**Results for films that contain antimony: band gap, ionisation energy and electron affinity**

The band gap, ionisation energy and electron affinity in the following table are calculated values. They were obtained with HSE06 in VASP 6.6.1 for 16 films that contain antimony. Note the two steps: the structures were relaxed with LDA, and the properties were calculated afterwards with a different method.

| crystal | crystal structure | film | band gap (eV) | ionisation energy (eV) | electron affinity (eV) |
|---|---|---|---|---|---|
| BiSb(11-20) | R3m | 8.8 Å | 0.3 | 4.498 | 4.178 |
| In3SbAsP(100) | Imm2 | 6.5 Å | 0.6 | 5.013 | 4.432 |
| IrSbS(100) | Pmn2_1 | 3.8 Å | 0.6 | 5.100 | 4.451 |
| Bi3SbTe5Se(010) | Cm | 8.6 Å | 0.8 | 4.937 | 4.157 |
| Al2SbAs(11-20) | R3m | 10.4 Å | 1.1 | 5.403 | 4.330 |
| GaInSb2(100) | Pmn2_1 | 6.6 Å | 1.1 | 5.271 | 4.198 |
| In3Sb2As(110) | – | 14 Å, As at the surface | 1.1 | 4.944 | 3.864 |
| AlSb(110) | zinc blende | 10.8 Å | 1.1 | 5.281 | 4.175 |
| Al5InSb6(10-10) | P31m | 6.5 Å | 1.1 | 5.481 | 4.367 |
| GaSb(110) | zinc blende | 17.1 Å | 1.1 | 4.831 | 3.710 |
| InSb(110) | zinc blende | 11.4 Å | 1.2 | 4.886 | 3.727 |
| Sb4Te3S3(010) | C2/m | 8.1 Å | 1.3 | 5.208 | 3.889 |
| Ga4BiSbP2(11-20) | – | 8 Å, Bi at the surface | 1.4 | 4.912 | 3.506 |
| AlGaSbAs(11-20) | P3m1 | 8.3 Å | 1.6 | 5.391 | 3.762 |
| B2SbAs(11-20) | R3m | 3.5 Å | 1.8 | 5.659 | 3.826 |
| Ga3SbP2(11-20) | P3m1 | 4.0 Å | 2.3 | 5.710 | 3.389 |

Of all crystals in the table, Ga3SbP2(11-20) has the largest band gap (2.3 eV), and BiSb(11-20) has the smallest band gap (0.3 eV). If you compare the band gap and the electron affinity column, you will see that a larger band gap mostly goes with a smaller electron affinity.

One exception is Sb4Te3S3(010), whose band gap of 1.3 eV is larger than the 1.1 eV of GaSb(110), whilst its electron affinity, 3.889 eV, is larger than 3.710 eV. The 5 crystals that contain gallium have a mean band gap of 1.5 eV, the others one of 1.0 eV.